**Calculated maximum atomic spin moment and maximum gap near the Fermi level for gallium vacancies**

Using VASP 6.6.1 and HSE06, the maximum atomic spin moment and maximum gap near the Fermi level were calculated for 7 gallium vacancies. The results are tabulated below. All calculations start from structures relaxed with r2SCAN.

| crystal | crystal structure | defect | max. spin moment of an atom (μB) | max. gap near the Fermi level (eV) |
|---|---|---|---|---|
| GaSe | – | Ga vacancy, sheet, cell of 35 atoms | 0.04 | 1.4 |
| GaInS2 | – | Ga vacancy, sheet, cell of 35 atoms | 0.07 | 1.9 |
| Ga3AsP2 | Cm | Ga vacancy (site 4 of 6), cell of 35 atoms | 0.23 | 1.2 |
| GaInS3 | R3c | Ga vacancy, cell of 39 atoms | 0.26 | 1.1 |
| ScGaN2 | R-3m | Ga vacancy, cell of 27 atoms | 0.31 | 2.1 |
| CsGaS2 | C2/c | Ga vacancy, cell of 31 atoms | 0.37 | 2.4 |
| GaPbBO4 | Pnma | Ga vacancy, cell of 27 atoms | 0.66 | 2.5 |

Of all entries, the Ga vacancy in GaPbBO4 shows the largest maximum atomic spin moment (0.66 μB). At the other end stands the Ga vacancy in GaSe, with 0.04 μB. A larger maximum gap near the Fermi level usually goes with a larger maximum atomic spin moment in this table. A case that does not fit is the comparison of the Ga vacancy in GaSe (maximum gap near the Fermi level 1.4 eV, maximum atomic spin moment 0.04 μB) with the Ga vacancy in GaInS3 (maximum gap near the Fermi level 1.1 eV, maximum atomic spin moment 0.26 μB), where the larger maximum gap near the Fermi level is accompanied by a smaller maximum atomic spin moment.